**Crystals of space group Ama2, with calculated Young's modulus, Debye temperature and density**

Listed below are 8 crystals of space group Ama2. For each, the Young's modulus, Debye temperature and density were calculated with SevenNet-l3i5, using SevenNet.

| crystal | Young's modulus (GPa) | elastic Debye temperature (K) | density (g/cm³) |
|---|---|---|---|
| Ni2AuSn | 65 | 190 | 11.78 |
| BaTiSnPbO6 | 77 | 291 | 6.44 |
| CdCu2SnTe4 | 38 | 166 | 5.82 |
| Zn2SiGeAs4 | 54 | 242 | 4.78 |
| Cu2HgSnTe4 | 37 | 157 | 6.40 |
| TaNbN2 | 477 | 606 | 11.36 |
| GaCuHg2S4 | 53 | 214 | 6.04 |
| CdAg2SnS4 | 36 | 192 | 4.70 |

In most cases, the crystal with the higher Young's modulus also has the higher density. Some pairs break this pattern. Against the trend, the density of Zn2SiGeAs4 is lower than that of Cu2HgSnTe4, at 4.78 g/cm³ against 6.40 g/cm³. This holds although the Young's modulus of Zn2SiGeAs4 is higher, at 54 GPa against 37 GPa. Among these crystals, the density is highest for Ni2AuSn (11.78 g/cm³). It is lowest for CdAg2SnS4 (4.70 g/cm³).